## Table of density and volume per atom for crystals of space group Pm-3m

For this exercise we computed the density and volume per atom of 10 crystals of space group Pm-3m with PET-MAD-S 1.6, using UPET, and collected the results in the following table. The mean atomic mass is included for comparison. It follows from the formula rather than from any calculation.

| crystal | density (g/cm³) | mean atomic mass (u) | volume per atom (Å³) |
|---|---|---|---|
| Bi | 10.072 | 209 | 34.454 |
| Pb4TeS3 | 7.535 | 132 | 28.996 |
| Sr3PbO | 5.848 | 97 | 27.603 |
| Sr3BiN | 5.669 | 97 | 28.463 |
| Hf4BN3 | 13.046 | 96 | 12.200 |
| K3AuO | 3.853 | 66 | 28.469 |
| Y3ScP4 | 4.101 | 54 | 22.046 |
| AlCo3C | 7.144 | 43 | 10.032 |
| Mg8SiGe3 | 2.849 | 37 | 21.395 |
| Mg3CdF8 | 4.348 | 28 | 10.736 |

The volume per atom is largest for Bi, at 34.454 Å³, and smallest for AlCo3C, at 10.032 Å³. On the whole, the volume per atom rises along with the mean atomic mass: where the mean atomic mass is higher, the volume per atom is usually larger too. You can see an exception in Sr3PbO and K3AuO: Sr3PbO has the higher mean atomic mass of the two, 97 u compared with 66 u, and still its volume per atom (27.603 Å³) is smaller than that of K3AuO (28.469 Å³). Although the mean atomic mass of Sr3PbO (97 u) is close to that of Hf4BN3 (96 u), the volume per atom is 27.603 Å³ for Sr3PbO and 12.200 Å³ for Hf4BN3.